Below you find the bulk modulus, shear modulus and maximum zone-centre phonon frequency without LO shift of 13 crystals of three elements. None of these values were measured. They were calculated with MACE-MPA-0 in MACE.

| crystal | structure | bulk modulus (GPa) | shear modulus (GPa) | max. phonon at Γ, no LO shift (cm⁻¹) |
|---|---|---|---|---|
| AlIn2Bi3 | P3m1 | 33.5 | 11 | 230 |
| Ti3Al8Mo | Imm2 | 130.7 | 68 | 352 |
| TaNb3N4 | Pm-3m | 335.3 | 48 | 412 |
| SrTiO3 | R3m | 129.8 | 64 | 546 |
| Cd2TeSe | P-4m2 | 36.0 | 13 | 148 |
| Zn3PbTe4 | Pm-3m | 43.6 | 20 | 137 |
| ZrAl2O5 | Cmcm | 153.2 | 72 | 816 |
| Ta2Nb5C7 | C2/m | 346.9 | 189 | 660 |
| Hf5B4N | R-3m | 179.6 | 97 | 496 |
| TiVSi2 | Pmmm | 151.3 | 58 | 370 |
| CoNiF4 | Cmmm | 95.2 | 40 | 447 |
| ZrSi2O6 | C2/c | 88.7 | 51 | 1034 |
| HfMoB4 | Pmmm | 256.3 | 187 | 820 |

Now compare the maximum zone-centre phonon frequency without LO shift with the shear modulus. Crystals with a higher maximum zone-centre phonon frequency without LO shift mostly have a higher shear modulus as well. This is a tendency, not a strict rule. Here is one exception. The maximum zone-centre phonon frequency without LO shift of ZrSi2O6 is 1034 cm⁻¹, and that of Hf5B4N is 496 cm⁻¹. So ZrSi2O6 has the higher maximum zone-centre phonon frequency without LO shift. But the shear modulus of ZrSi2O6 is lower: 51 GPa, compared with 97 GPa for Hf5B4N. Which crystal has the highest maximum zone-centre phonon frequency without LO shift? The answer is ZrSi2O6, with 1034 cm⁻¹. The lowest maximum zone-centre phonon frequency without LO shift is found for Zn3PbTe4, with 137 cm⁻¹. Take the 3 crystals that contain oxygen. Their maximum zone-centre phonon frequency without LO shift averages 799 cm⁻¹. The other crystals average 407 cm⁻¹.